### Volume per atom and maximum zone-centre phonon frequency without LO shift for a set of crystals of two elements

For 17 crystals of two elements we tabulate the volume per atom and maximum zone-centre phonon frequency without LO shift. These are computed results, obtained with MEAM using LAMMPS 22 Jul 2025. We include the mean atomic mass for comparison, but it is derived from the formula rather than from the calculations.

```json
[
  {"crystal": "AlN (NiAs type)", "volume per atom (Å³)": 8.96, "mean atomic mass (u)": 20.49, "max. phonon at Γ, no LO shift (cm⁻¹)": 717},
  {"crystal": "CoNi5 (C2/m)", "volume per atom (Å³)": 10.97, "mean atomic mass (u)": 58.73, "max. phonon at Γ, no LO shift (cm⁻¹)": 315},
  {"crystal": "CoNi3 (Cmmm)", "volume per atom (Å³)": 10.98, "mean atomic mass (u)": 58.75, "max. phonon at Γ, no LO shift (cm⁻¹)": 316},
  {"crystal": "Co2Ni (CdI2 type)", "volume per atom (Å³)": 11.00, "mean atomic mass (u)": 58.85, "max. phonon at Γ, no LO shift (cm⁻¹)": 268},
  {"crystal": "NiCu (P4/mmm)", "volume per atom (Å³)": 11.35, "mean atomic mass (u)": 61.12, "max. phonon at Γ, no LO shift (cm⁻¹)": 276},
  {"crystal": "Ni7Pd (Pmmm)", "volume per atom (Å³)": 11.50, "mean atomic mass (u)": 64.66, "max. phonon at Γ, no LO shift (cm⁻¹)": 307},
  {"crystal": "AlCo (CsCl type)", "volume per atom (Å³)": 11.69, "mean atomic mass (u)": 42.96, "max. phonon at Γ, no LO shift (cm⁻¹)": 301},
  {"crystal": "MnFe7 (P2/m)", "volume per atom (Å³)": 11.79, "mean atomic mass (u)": 55.73, "max. phonon at Γ, no LO shift (cm⁻¹)": 273},
  {"crystal": "Cu3Pd (Cu3Au type)", "volume per atom (Å³)": 12.05, "mean atomic mass (u)": 74.26, "max. phonon at Γ, no LO shift (cm⁻¹)": 212},
  {"crystal": "Ni3Pd (Fm-3m)", "volume per atom (Å³)": 12.06, "mean atomic mass (u)": 70.62, "max. phonon at Γ, no LO shift (cm⁻¹)": 276},
  {"crystal": "Co3Pd (P-3m1)", "volume per atom (Å³)": 12.16, "mean atomic mass (u)": 70.80, "max. phonon at Γ, no LO shift (cm⁻¹)": 311},
  {"crystal": "Co2Pd (CdI2 type)", "volume per atom (Å³)": 12.46, "mean atomic mass (u)": 74.76, "max. phonon at Γ, no LO shift (cm⁻¹)": 303},
  {"crystal": "Cu4Pt (R-3m)", "volume per atom (Å³)": 12.75, "mean atomic mass (u)": 89.85, "max. phonon at Γ, no LO shift (cm⁻¹)": 210},
  {"crystal": "Al6Co (C2/m)", "volume per atom (Å³)": 15.01, "mean atomic mass (u)": 31.55, "max. phonon at Γ, no LO shift (cm⁻¹)": 355},
  {"crystal": "Al4Co (R-3m)", "volume per atom (Å³)": 15.02, "mean atomic mass (u)": 33.37, "max. phonon at Γ, no LO shift (cm⁻¹)": 343},
  {"crystal": "Ti3Al (P6_3/mmc)", "volume per atom (Å³)": 16.98, "mean atomic mass (u)": 42.65, "max. phonon at Γ, no LO shift (cm⁻¹)": 363},
  {"crystal": "MgAl7 (R-3m)", "volume per atom (Å³)": 17.30, "mean atomic mass (u)": 26.65, "max. phonon at Γ, no LO shift (cm⁻¹)": 322}
]
```

The mean atomic mass and the maximum zone-centre phonon frequency without LO shift tend to move in opposite directions: a higher mean atomic mass mostly goes with a lower maximum zone-centre phonon frequency without LO shift. Compare Co3Pd with MnFe7. The mean atomic mass is 70.80 u for Co3Pd and 55.73 u for MnFe7, so Co3Pd has the higher mean atomic mass, but its maximum zone-centre phonon frequency without LO shift is higher: 311 cm⁻¹ against 273 cm⁻¹. The tendency fails too for Co2Pd relative to Co2Ni. The mean atomic mass of Co2Pd is higher (74.76 u and 58.85 u respectively), but its maximum zone-centre phonon frequency without LO shift is higher (303 cm⁻¹ and 268 cm⁻¹ respectively).